The table lists the band gap, effective electron mass and volume per atom of 8 crystals of space group C2/m, calculated with revPBE+D3(BJ) in CP2K.

```
crystal	band gap (eV)	electron mass (mₑ)	volume per atom (Å³)
As2Se3	0.3	0.180	22.041
As2S3	0.6	0.253	19.357
Al2O3	4.8	0.388	9.309
MgSiO3	4.6	0.435	10.106
Zn3CdF8	3.2	0.438	13.030
Ca10ZnCdO12	3.2	0.445	13.449
Li2AlGaO4	4.8	0.490	8.340
Mg3CdF8	5.2	0.575	12.617
```

Across the table, the band gap generally falls as the volume per atom rises. The tendency does not hold for Mg3CdF8 and Al2O3. The volume per atom of Mg3CdF8 is larger, 12.617 Å³ against 9.309 Å³, but its band gap, 5.2 eV, is larger than that of Al2O3, 4.8 eV. Averaged over the 4 crystals that contain oxygen, the band gap is 4.3 eV, against 2.3 eV for the rest.

revPBE+D3(BJ) tends to give band gaps that are smaller than those measured.